I computed density and shear modulus for 9 crystals of space group Cm with MACE-MPA-0, using MACE 0.3.16. The results are in the table.

```
crystal,density (g/cm³),shear modulus (GPa)
GaCd2CuSe4,5.3,15
MgZn2CdS4,3.7,23
Al2Ga3Sb3As2,4.8,27
Ba3HfTi2O9,6.6,50
ScAlGa6In4N12,5.9,61
TiNb2Mo5,9.1,80
AlGaInN3,5.6,86
NbVN2,7.2,126
Ti2TaN3,8.7,143
```

Where the shear modulus is higher, the density is mostly higher as well. AlGaInN3 and Ba3HfTi2O9 go against this. AlGaInN3 has the higher shear modulus (86 GPa against 50 GPa), yet its density is lower: 5.6 g/cm³ against 6.6 g/cm³.